For 10 crystals of space group Pmm2 that contain nitrogen, the formation energy, lattice parameter c and density were calculated with r2SCAN+SOC using the unnamed plane-wave code, and the values are given below.

```
crystal,formation energy (eV/atom),c (Å),density (g/cm³)
TaWCN,-0.734,5.0702,15.3
HfTa2NbN4,-1.355,5.1491,13.0
TaMoN2,-0.873,5.0207,12.1
TaMoCN,-0.759,5.0687,11.9
Ta2NbRuN4,-0.795,5.0648,11.9
TaNbN2,-1.335,5.1009,11.6
TaVN2,-1.288,4.8995,11.1
WMoSiN,-0.105,6.1628,10.5
TiNb3N4,-1.436,5.1326,7.7
TiNbN2,-1.429,5.0701,6.8
```

In this set, the density and the lattice parameter c appear to be unrelated. The mean lattice parameter c is 5.0534 Å for the 7 crystals that contain tantalum and 5.4552 Å for all others. Of all entries, WMoSiN has the largest lattice parameter c, at 6.1628 Å, while TaVN2 has the smallest, at 4.8995 Å.